## Calculated formation energy, volume per atom and maximum atomic spin moment for crystals that contain barium

Using VASP with PBE, the formation energy, volume per atom and maximum atomic spin moment of 17 crystals that contain barium were calculated, and they are listed in the following table. The column for mean atomic mass follows from the formula of each crystal and does not depend on the calculations.

| crystal | mean atomic mass (u) | formation energy (eV/atom) | volume per atom (Å³) | max. spin moment of an atom (μB) |
|---|---|---|---|---|
| Ba2ZrRuO6 (Fm-3m) | 56.29 | -2.546 | 14.1 | 1.4 |
| Ba3Cr2O8 (R-3m) | 49.54 | -2.540 | 16.1 | 0.9 |
| Ba2VSbO6 (Pm) | 54.34 | -2.268 | 18.7 | 0.6 |
| BaCo2P2O8 (R-3) | 34.24 | -2.041 | 12.5 | 2.6 |
| Ba2NaOsO6 (Fm-3m) | 58.39 | -1.997 | 14.6 | 0.4 |
| Ba2FeNiO6 (P4/mmm) | 48.52 | -1.655 | 12.6 | 2.8 |
| BaCa2MnAs3 (Pnma) | 71.03 | -0.894 | 27.9 | 3.6 |
| Ba2Co3P4 (Ibam) | 63.93 | -0.787 | 21.6 | 0.0 |
| Ba4Li3Co2P6 (Cmcm) | 58.26 | -0.694 | 23.8 | 1.8 |
| BaNi9Si4 (I4/mcm) | 55.56 | -0.456 | 12.9 | 0.0 |
| BaCo6Ni3As5 (P6_3/mmc) | 69.44 | -0.356 | 14.7 | 0.2 |
| Ba3Mn4Pt4 (Cmcm) | 128.37 | -0.319 | 24.2 | 3.7 |
| BaFeRhGe9 (C2/c) | 79.15 | -0.188 | 19.8 | 0.6 |
| Ba5Al8Fe (C2/m) | 68.45 | -0.134 | 27.4 | 2.5 |
| Ba7V2Al11 (P-3m1) | 68.00 | -0.077 | 27.2 | 2.5 |
| BaIn12Ni4 (Im-3) | 102.94 | -0.076 | 26.7 | 0.0 |
| BaZn9Cr2 (P6/mmm) | 69.15 | 0.160 | 18.1 | 3.3 |

Crystals with a higher mean atomic mass mostly have a higher formation energy as well. Ba3Mn4Pt4 goes against this tendency: its mean atomic mass is higher than that of BaZn9Cr2 (128.37 u against 69.15 u), yet its formation energy is lower (-0.319 eV/atom against 0.160 eV/atom). Another exception is found for Ba2ZrRuO6. With 56.29 u, its mean atomic mass is higher than the 48.52 u of Ba2FeNiO6, but its formation energy (-2.546 eV/atom) is lower than that of Ba2FeNiO6 (-1.655 eV/atom). The formation energy of BaZn9Cr2, 0.160 eV/atom, is the highest value in the table, and that of Ba2ZrRuO6, -2.546 eV/atom, is the lowest. For the 6 crystals that contain oxygen, the mean formation energy comes to -2.175 eV/atom. The remaining crystals have a mean of -0.347 eV/atom.